Comparing crystals that contain phosphorus by density and mean nearest-neighbour distance

For 12 crystals that contain phosphorus we calculated the density and mean nearest-neighbour distance with PBE in Quantum ESPRESSO 7.5, and the results are in the table below. The mean atomic mass is simply derived from the formula, so it does not depend on the calculations.

| crystal | structure | density (g/cm³) | mean nearest-neighbour distance (Å) | mean atomic mass (u) |
|---|---|---|---|---|
| AlPO4 | P2_1 | 2.09 | 1.57 | 20.3 |
| BP | WC type | 3.34 | 2.19 | 20.9 |
| Al2PN | R3m | 2.68 | 2.06 | 24.7 |
| Ti3P2S3 | P-62m | 3.70 | 2.44 | 37.7 |
| Ga6AsP4N | P1 | 4.48 | 2.22 | 52.6 |
| Ga5InP6 | Cm | 4.14 | 2.39 | 54.1 |
| YCoCuP2 | I-4m2 | 6.31 | 2.43 | 54.7 |
| LaY4P5 | R-3m | 4.55 | 2.86 | 64.9 |
| Al2Ga2Sb2AsP | Pm | 4.34 | 2.49 | 67.9 |
| AlGaIn2As3P | P3m1 | 4.69 | 2.52 | 72.8 |
| In8SbAsP6 | Cm | 4.84 | 2.60 | 81.3 |
| Zn2PbBiP | P4mm | 7.28 | 2.72 | 115.6 |

Of all crystals in the table, LaY4P5 has the largest mean nearest-neighbour distance (2.86 Å) and AlPO4 the smallest mean nearest-neighbour distance (1.57 Å). There is a rough trend that the mean nearest-neighbour distance is larger where the mean atomic mass is higher. Ga5InP6 and Ti3P2S3 do not follow this. The mean atomic mass of Ga5InP6 is higher (54.1 u versus 37.7 u), but its mean nearest-neighbour distance of 2.39 Å is smaller than the 2.44 Å of Ti3P2S3.